Below are the maximum shift of a host atom, defect formation energy, gap between filled and empty levels and outward shift of the neighbours of 8 sulfur vacancies. All values come from calculations with PBEsol in Quantum ESPRESSO 7.5.

```
crystal  crystal structure                                     defect  max. shift of a host atom (Å)  defect formation energy (eV)  gap between filled and empty levels (eV)  mean outward shift of neighbours (Å)
HfSiS               P4/nmm                S vacancy, cell of 23 atoms                            0.1                         3.690                                      0.00                                   0.0
SnPbSeS               Pmm2                S vacancy, cell of 31 atoms                            0.5                         1.816                                      0.00                                  −0.1
Pb6SeS5               P2/m  S vacancy (site 3 of 3), cell of 23 atoms                            0.1                         2.202                                      0.00                                  −0.1
Zr2SN2            P6_3/mmc                S vacancy, cell of 29 atoms                            0.1                         3.731                                      0.00                                   0.0
CrAuS2                R-3m                S vacancy, cell of 31 atoms                            1.8                         2.362                                      0.29                                  −0.5
ZnCd3S4                 Cm  S vacancy (site 1 of 4), cell of 31 atoms                            0.7                         2.764                                      1.20                                  −0.1
Zn2SeS                P3m1  S vacancy (site 2 of 3), cell of 35 atoms                            0.7                         3.664                                      1.33                                  −0.1
CdS               wurtzite                S vacancy, cell of 35 atoms                            0.7                         1.519                                      1.66                                  −0.4
```

Crystals with a larger outward shift of the neighbours mostly have a higher defect formation energy as well. With an outward shift of the neighbours of −0.1 Å, the S vacancy in SnPbSeS exceeds the S vacancy in CrAuS2 (−0.5 Å) in this respect, yet the defect formation energy of the S vacancy in SnPbSeS, 1.816 eV, is lower than that of the S vacancy in CrAuS2, 2.362 eV.

Defect energies here refer to neutral defects, with atoms exchanged with the pure elements.